**Formation energy, minimum optical phonon frequency and mean nearest-neighbour distance of crystals that contain scandium**

The table lists the formation energy, minimum optical phonon frequency and mean nearest-neighbour distance of 6 crystals that contain scandium, calculated with PBE+D3(BJ) in GPAW. The mean atomic mass is not a calculated result but follows from the formula.

\begin{tabular}{lrrrrr}
\hline
crystal & structure & formation energy (eV/atom) & mean atomic mass (u) & min. optical phonon at Γ (cm⁻¹) & mean nearest-neighbour distance (Å) \\
\hline
ScNbP2Cl2 & Pm & -1.117 & 45 & 151.7 & 2.4805 \\
YScCl6 & R3 & -2.363 & 43 & 61.9 & 2.5106 \\
ScNbP2I2 & Pm & -0.770 & 76 & 76.1 & 2.5820 \\
Sc2Zn2S5 & P-3m1 & -1.399 & 42 & 49.8 & 2.4910 \\
ScInO3 & P3m1 & -2.403 & 42 & 83.9 & 2.0590 \\
ScCl3 & R-3 & -2.279 & 38 & 82.6 & 2.4851 \\
\hline
\end{tabular}

The highest minimum optical phonon frequency in the table belongs to ScNbP2Cl2, at 151.7 cm⁻¹, and the lowest to Sc2Zn2S5, at 49.8 cm⁻¹. Where the minimum optical phonon frequency is higher, the mean nearest-neighbour distance is mostly smaller. Compare ScNbP2I2 and Sc2Zn2S5: the minimum optical phonon frequency is 76.1 cm⁻¹ for ScNbP2I2 and 49.8 cm⁻¹ for Sc2Zn2S5, while the mean nearest-neighbour distance is 2.5820 Å and 2.4910 Å. So the crystal with the higher minimum optical phonon frequency here has the larger mean nearest-neighbour distance.